Using GPAW 26.7.0 and PBEsol, we determined the density of states near the Fermi level and work function of 8 films with (11-20) faces. The table summarizes these results.

| crystal | crystal structure | film | DOS within 0.2 eV of the Fermi level (states/eV per atom) | work function (eV) |
|---|---|---|---|---|
| CaLiAl4Si4(11-20) | – | 8 Å, Li at the surface | 0.421 | 4.850 |
| PtTe(11-20) | R-3m | 7.9 Å | 0.510 | 4.845 |
| CoAg(11-20) | R-3m | 4.0 Å | 1.070 | 4.493 |
| AlCo(11-20) | WC type | 4.1 Å | 1.299 | 4.220 |
| Sc5In5Sb4N6(11-20) | – | 8 Å, Sb at the surface | 0.340 | 4.192 |
| SrLaAl4Ge4(11-20) | – | 8 Å, Sr at the surface | 0.494 | 3.382 |
| Lu(11-20) | hcp | 8.6 Å | 1.790 | 3.160 |
| Ba4Ca6N5(11-20) | – | 9 Å, Ba at the surface | 0.358 | 2.009 |

Among these crystals, the work function was largest for CaLiAl4Si4(11-20), with 4.850 eV, and smallest for Ba4Ca6N5(11-20), with 2.009 eV. We found no systematic connection between the density of states near the Fermi level and the work function here.